Calculated volume per atom, density and band gap of crystals of space group Cmc2_1 that contain nitrogen

For 16 crystals of space group Cmc2_1 that contain nitrogen, the volume per atom, density and band gap were obtained from PBEsol calculations in VASP and are collected in the following table. The mean atomic mass is included for reference and is derived from the chemical formula rather than from the calculations.

| crystal | volume per atom (Å³) | density (g/cm³) | band gap (eV) | mean atomic mass (u) |
|---|---|---|---|---|
| Li2PNO2 | 9.6 | 2.6 | 5.7 | 15 |
| Al2BN3 | 8.7 | 3.4 | 4.5 | 18 |
| Mg2PN3 | 10.8 | 3.1 | 3.6 | 20 |
| Mg2AsN3 | 12.1 | 3.8 | 2.6 | 28 |
| InB2N3 | 8.2 | 6.1 | 2.5 | 30 |
| YAl2N3 | 12.4 | 4.1 | 2.2 | 31 |
| Ti2SN2 | 17.7 | 2.9 | 1.3 | 31 |
| LiGe2N3 | 11.1 | 4.9 | 2.9 | 32 |
| NaGe2N3 | 12.2 | 4.8 | 2.5 | 35 |
| Ga3PN2 | 13.8 | 5.4 | 1.8 | 45 |
| YGa2N3 | 13.1 | 5.7 | 2.4 | 45 |
| CrMo2N3 | 9.2 | 8.6 | 0.0 | 48 |
| GaIn2N3 | 14.0 | 6.8 | 0.3 | 57 |
| TaZn2N3 | 12.5 | 7.8 | 2.2 | 59 |
| Ga3SbN2 | 15.5 | 6.4 | 0.6 | 60 |
| Ga3As2N | 18.1 | 5.7 | 0.7 | 62 |

The band gap ranges from 0.0 eV for CrMo2N3 to 5.7 eV for Li2PNO2. Crystals with a higher mean atomic mass tend to have a smaller band gap. An exception is found for YGa2N3 and Ti2SN2. The mean atomic mass of YGa2N3 is higher (45 u against 31 u), yet its band gap is larger (2.4 eV against 1.3 eV). An additional counterexample is provided by Ga3As2N relative to CrMo2N3. The higher mean atomic mass is found for Ga3As2N (62 u, as opposed to 48 u), while the band gap of Ga3As2N, at 0.7 eV, is larger than that of CrMo2N3 at 0.0 eV. The mean band gap amounts to 3.7 eV for the 3 crystals that contain phosphorus and to 1.9 eV for the others.